# Films that contain nickel, calculated work function, surface energy and density of states near the Fermi level

Given below: work function, surface energy and density of states near the Fermi level of 6 films that contain nickel. All values were calculated with PBEsol, using GPAW.

```
crystal,crystal structure,film,work function (eV),surface energy (J/m²),DOS within 0.2 eV of the Fermi level (states/eV per atom)
NiPtW(010),Imm2,9.4 Å,5.0,3.36,0.9
VNi2(001),Immm,18.8 Å,5.0,3.07,1.0
CoNi2Si6(001),Immm,11.4 Å,4.9,1.57,0.2
GaNi2As(010),Pmc2_1,5.7 Å,4.7,1.59,0.6
CoNiSiGe(100),P2_1,9.0 Å,4.6,1.12,0.5
In3Ni2(0001),P-3m1,15.9 Å,4.3,1.25,0.4
```

Crystals with a higher density of states near the Fermi level mostly have a higher surface energy as well. An exception: the density of states near the Fermi level of CoNiSiGe(100) is higher than that of CoNi2Si6(001) (0.5 states/eV per atom against 0.2 states/eV per atom), but its surface energy is lower (1.12 J/m² against 1.57 J/m²).